### Computed maximum atomic spin moment, surface energy, work function and density of states near the Fermi level for films that contain nickel

Below are the maximum atomic spin moment, surface energy, work function and density of states near the Fermi level for 17 films that contain nickel. I computed every value with PBEsol in VASP.

| crystal | crystal structure | film | max. spin moment of an atom (μB) | surface energy (J/m²) | work function (eV) | DOS within 0.2 eV of the Fermi level (states/eV per atom) |
|---|---|---|---|---|---|---|
| CoNi2O3(10-10) | P-3m1 | 5.0 Å | 1.15 | 0.044 | 5.760 | 1.05 |
| NiPd(100) | C2/m | 17.1 Å | 0.86 | 1.852 | 5.182 | 1.59 |
| NiPt3(001) | C2/c | 8.9 Å | 0.90 | 1.859 | 5.674 | 1.69 |
| CoNiPt2(110) | Pmmm | 6.4 Å | 2.00 | 2.056 | 5.375 | 1.31 |
| NiPt(11-20) | WC type | 6.7 Å | 0.83 | 2.255 | 5.000 | 1.60 |
| Ni5Pt(100) | C2/m | 12.2 Å | 0.77 | 2.432 | 5.210 | 1.70 |
| Fe3NiPdPt(010) | Amm2 | 5.5 Å | 3.09 | 2.434 | 4.862 | 0.93 |
| Fe3Ni(110) | Fm-3m | 4.0 Å | 2.78 | 2.439 | 4.828 | 1.05 |
| Ni2Pt(110) | I4/mmm | 5.6 Å | 0.78 | 2.447 | 5.323 | 1.72 |
| CoNiCu(100) | Imm2 | 4.9 Å | 1.86 | 2.459 | 4.540 | 1.35 |
| FeNi(10-10) | R-3m | 5.0 Å | 2.87 | 2.633 | 4.660 | 1.09 |
| FeCoNi2(110) | P4mm | 5.2 Å | 2.90 | 2.753 | 4.865 | 1.31 |
| Fe2CoNi(100) | Pmma | 5.3 Å | 2.89 | 2.765 | 4.790 | 1.18 |
| Co4Ni(100) | C2/m | 7.1 Å | 1.81 | 2.828 | 4.610 | 1.13 |
| Co3Ni2Ru(11-20) | P3m1 | 7.6 Å | 1.89 | 2.865 | 4.547 | 1.44 |
| CoNiRu(010) | P2_1/m | 5.1 Å | 1.59 | 2.913 | 4.590 | 1.63 |
| FeNiB(010) | Ima2 | 10.0 Å | 2.59 | 3.215 | 4.043 | 0.80 |

Where the work function is larger, the surface energy is usually lower. The rule is not strict. One exception is Ni2Pt(110): its work function is larger than that of NiPt(11-20) (5.323 eV against 5.000 eV), yet its surface energy is higher (2.447 J/m² against 2.255 J/m²).